## Crystals of space group I-4m2: volume per atom, formation energy and density

Using Quantum ESPRESSO at the PBE level, we calculated the volume per atom, formation energy and density of 9 crystals of space group I-4m2. The values are listed below. Unlike the other columns, the mean atomic mass was not calculated. It is fixed by the formula of each crystal.

```
crystal    volume per atom (Å³)  mean atomic mass (u)  formation energy (eV/atom)  density (g/cm³)
ZrHfGe2O8                12.011                    45                     -2.5545             6.26
TiMoN                    12.056                    53                     -0.8214             7.25
BaGaCuP2                 20.721                    67                     -0.5962             5.33
Al3As2N                  18.201                    41                     -0.4812             3.72
AlGa4P5                  20.837                    46                     -0.4685             3.67
TiSi4C5                  11.033                    22                     -0.1815             3.32
Al2Ga3Sb5                29.981                    87                     -0.1628             4.83
NbSi4C5                  11.267                    27                     -0.0533             3.91
In2BP3                   20.746                    56                      0.0507             4.45
```

On the whole, the volume per atom is larger where the mean atomic mass is higher. BaGaCuP2 and AlGa4P5 go against this tendency. The mean atomic mass is higher for BaGaCuP2 (67 u) than for AlGa4P5 (46 u), whereas the volume per atom of BaGaCuP2, 20.721 Å³, is smaller than that of AlGa4P5, 20.837 Å³. Of the crystals in the table, Al2Ga3Sb5 has the largest volume per atom (29.981 Å³) and TiSi4C5 the smallest volume per atom (11.033 Å³). The 3 crystals that contain gallium have a mean volume per atom of 23.846 Å³, compared with 14.219 Å³ for the others.